### Properties of films with (110) faces that contain nitrogen: ionisation energy and electron affinity

Listed here are 13 films with (110) faces that contain nitrogen together with their ionisation energy and electron affinity. All values were obtained from PBEsol calculations carried out in VASP 6.6.1. For the relaxation of the structures, which was done first, PBE was used.

| crystal | crystal structure | film | ionisation energy (eV) | electron affinity (eV) |
|---|---|---|---|---|
| B2SbN(110) | – | 8 Å, N at the surface | 5.46 | 5.437 |
| YSc2GaN4(110) | – | 10 Å, Ga at the surface | 4.80 | 4.564 |
| YSc2InN4(110) | – | 10 Å, In at the surface | 4.29 | 3.915 |
| YSc2AlN4(110) | – | 10 Å, Al at the surface | 4.69 | 4.303 |
| ScN(110) | rock salt | 12.8 Å | 3.37 | 3.228 |
| InN(110) | zinc blende | 10.7 Å | 5.26 | 4.872 |
| AlN(110) | zinc blende | 9.3 Å | 5.73 | 3.208 |
| ScAlN2(110) | P4/mmm | 4.3 Å | 3.61 | 2.565 |
| YScN2(110) | – | 10 Å, Y at the surface | 3.22 | 3.155 |
| Sc2InN3(110) | I4/mmm | 9.2 Å | 4.14 | 3.088 |
| NbN(110) | I4_1md | 6.2 Å | 3.01 | 2.893 |
| YN(110) | rock salt | 10.4 Å | 2.96 | 2.415 |
| NbNO(110) | I4_1md | 5.6 Å | 6.43 | 4.534 |

In most cases, a crystal with a higher ionisation energy than another also has the larger electron affinity of the two. Against this tendency, the electron affinity of AlN(110) is smaller than that of YSc2GaN4(110), 3.208 eV as opposed to 4.564 eV, even though AlN(110) has the higher ionisation energy of the two (5.73 eV as opposed to 4.80 eV). Among these crystals, NbNO(110) shows the highest ionisation energy (6.43 eV), while YN(110) shows the lowest (2.96 eV).